The table lists the maximum gap near the Fermi level and outward shift of the neighbours of 10 point defects in crystals that contain tellurium, calculated with PBE+D3(BJ) in VASP.

| crystal | crystal structure | defect | max. gap near the Fermi level (eV) | mean outward shift of neighbours (Å) |
|---|---|---|---|---|
| Sc2Sb4Te3Se6 | Cm | Se vacancy (site 5 of 6), cell of 29 atoms | 0.254 | -0.09 |
| In4TeSe2S | P3m1 | Se vacancy (site 2 of 2), cell of 31 atoms | 0.208 | -0.26 |
| W2MoTeS5 | Cm | S vacancy (site 2 of 5), cell of 26 atoms | 0.431 | -0.01 |
| W2Mo2TeSe7 | P3m1 | W-on-Mo antisite (site 1 of 2), cell of 36 atoms | 0.623 | 0.00 |
| In4Te2SeS | P3m1 | Te vacancy (site 2 of 2), cell of 31 atoms | 0.216 | -0.34 |
| Bi3SbTe4Se2 | R3m | Se vacancy (site 2 of 2), cell of 29 atoms | 0.267 | -0.13 |
| BiSbTe2 | P3m1 | Bi vacancy (site 2 of 3), cell of 35 atoms | 0.220 | -0.03 |
| Al4Te2SeS | P3m1 | Se-on-S antisite, cell of 32 atoms | 0.828 | 0.06 |
| Mo4TeSe4S3 | Pm | Mo vacancy (next to 3 S, 2 Se and 1 Te), cell of 23 atoms | 0.263 | 0.00 |
| WMoTeSe3 | P3m1 | Te-on-Se antisite (site 3 of 3), cell of 24 atoms | 0.540 | 0.05 |

At 0.06 Å, the outward shift of the neighbours of the Se-on-S antisite in Al4Te2SeS is the largest in the table. At -0.34 Å, that of the Te vacancy in In4Te2SeS is the smallest. A larger maximum gap near the Fermi level tends to come with a larger outward shift of the neighbours. The trend does not always hold. The Se vacancy in Bi3SbTe4Se2 has a larger maximum gap near the Fermi level than the Bi vacancy in BiSbTe2 (0.267 eV against 0.220 eV), yet its outward shift of the neighbours is smaller: -0.13 Å compared with -0.03 Å. Averaged over the 4 crystals that contain molybdenum, the outward shift of the neighbours is 0.01 Å. For the remaining crystals it is -0.13 Å. Similar maximum gap near the Fermi level does not mean similar outward shift of the neighbours: the Te vacancy in In4Te2SeS and the Bi vacancy in BiSbTe2 have maximum gaps near the Fermi level of 0.216 eV and 0.220 eV, yet outward shifts of the neighbours of -0.34 Å and -0.03 Å.